**Table of band gaps for crystals that contain arsenic**

For 14 crystals that contain arsenic we computed the band gaps at the HSE06@PBE level in GPAW. The results are given in the following table. Before these calculations, all structures were relaxed with r2SCAN. Unlike the other columns, the mean atomic mass is simply worked out from the formula.

\begin{tabular}{lrr}
\hline
crystal & mean atomic mass (u) & band gap (eV) \\
\hline
Tl3AsSe3 (R3m) & 132 & 1.2 \\
SrCd2As2 (P-3m1) & 92 & 0.8 \\
Cs4As3Cl3 (Cm) & 86 & 1.0 \\
In3AsP2 (P3m1) & 80 & 0.8 \\
Ag3AsS3 (C2/c) & 71 & 2.7 \\
Al3Ga3Sb2As4 (Cm) & 69 & 1.3 \\
Ga3AlAs4 (Cm) & 67 & 1.4 \\
Ga3As2P (Cc) & 65 & 1.7 \\
Al2Ga2As3P (P-4m2) & 56 & 1.9 \\
AlGa3As2P2 (Cm) & 56 & 2.0 \\
PbSbAsO6 (P312) & 56 & 3.5 \\
AlBAs2 (I2\_12\_12\_1) & 47 & 1.5 \\
As2O3 (P-3m1) & 40 & 1.8 \\
KAs4ClO6 (P6/mmm) & 39 & 4.7 \\
\hline
\end{tabular}

The 3 crystals that contain oxygen have a mean band gap of 3.3 eV, compared with 1.5 eV for the others. Crystals with a higher mean atomic mass tend to have a smaller band gap, though not in every case. One exception is Ag3AsS3 compared with AlBAs2: Ag3AsS3 has the higher mean atomic mass of the two (71 u against 47 u), yet its band gap is larger (2.7 eV against 1.5 eV).